## Calculated formation energy and transverse speed of sound for crystals that contain molybdenum

This table holds formation energy and transverse speed of sound for 11 crystals that contain molybdenum, each obtained from PET-OMAD-S calculations run in UPET.

\begin{tabular}{lrr}
\hline
crystal & formation energy (eV/atom) & transverse speed of sound (km/s) \\
\hline
Ta2Mo (Fmmm) & -0.061 & 1.72 \\
Pd5Mo (P-62m) & -0.103 & 2.45 \\
NbWMo5 (Fmm2) & -0.021 & 2.79 \\
HfMoSi (P-62m) & -0.721 & 2.97 \\
TiMoSiGe (P3m1) & -0.371 & 3.16 \\
Zr2WMoSi4Ge4 (Pmm2) & -0.345 & 3.41 \\
HfMoN2 (C2/m) & -1.100 & 3.76 \\
Ta2VMoC4 (R-3m) & -0.436 & 3.78 \\
TiMoSi (Fmmm) & -0.612 & 3.83 \\
HfNb2Mo3N6 (P-6m2) & -0.928 & 3.85 \\
Ti3Mo3Si4 (Amm2) & -0.688 & 4.16 \\
\hline
\end{tabular}

Where the formation energy is higher, the transverse speed of sound is usually lower. Ta2VMoC4 and HfMoSi go against this: Ta2VMoC4 has the higher formation energy (-0.436 eV/atom against -0.721 eV/atom), yet its transverse speed of sound is higher, 3.78 km/s against 2.97 km/s. The formation energy ranges from -1.100 eV/atom for HfMoN2 to -0.021 eV/atom for NbWMo5. 3 entries contain hafnium. Their formation energy averages -0.916 eV/atom, compared with -0.330 eV/atom for the others.